Crystals of space group Cmc2_1: formation energy, band gap, mean nearest-neighbour distance and density

Each row is one of 9 crystals of space group Cmc2_1. The columns give the formation energy, band gap, mean nearest-neighbour distance and density. These are calculated values (r2SCAN+D3(BJ), VASP 6.6.1).

```
crystal	formation energy (eV/atom)	band gap (eV)	mean nearest-neighbour distance (Å)	density (g/cm³)
In2Te5	-0.31	0.971	2.81	5.86
Mg3TeSe2	-1.32	3.246	2.60	3.54
SiP	-0.17	1.403	2.26	2.40
GaInO3	-1.94	2.152	1.92	6.26
NaSi2N3	-1.33	5.083	1.82	3.22
LiSi2N3	-1.44	5.752	1.76	3.05
ScHO2	-2.86	4.989	1.54	3.09
AlHO2	-2.57	6.339	1.44	3.18
H2O	-1.08	6.163	1.00	1.05
```

Compare the mean nearest-neighbour distance and band gap columns. Mostly, where the mean nearest-neighbour distance is larger, the band gap is smaller. Take Mg3TeSe2 and SiP. The mean nearest-neighbour distance of Mg3TeSe2 is larger (2.60 Å vs. 2.26 Å), but its band gap is larger (3.246 eV vs. 1.403 eV). This goes against the trend.

Group the crystals by whether they contain hydrogen. The 3 that do have a mean band gap of 5.830 eV. Those that do not have a mean of 3.101 eV. The band gap is largest for AlHO2 (6.339 eV) and smallest for In2Te5 (0.971 eV).